The table lists the density, density of states near the Fermi level and Fermi velocity of 7 crystals that contain germanium, calculated with r2SCAN+rVV10 in VASP.

```
crystal            density (g/cm³)  DOS within 0.2 eV of the Fermi level (states/eV per atom)  mean Fermi velocity (×10⁵ m/s)
GeSnC2 (R3m)                   6.5                                                      0.152                            3.99
ZnGeSe2 (P4mm)                 5.2                                                      0.180                            5.51
TiCo2Ge (Heusler)              8.1                                                      0.206                            4.27
CdGeSe2 (P4mm)                 6.0                                                      0.207                            4.05
CdGeSe (P3m1)                  6.5                                                      0.317                            6.95
HfGeN2 (P4/mmm)                9.9                                                      0.327                            7.45
SiGe (I-4m2)                   5.0                                                      0.341                           13.66
```

The density ranges from 5.0 g/cm³ for SiGe to 9.9 g/cm³ for HfGeN2. Knowing the density of a crystal here says little about its Fermi velocity.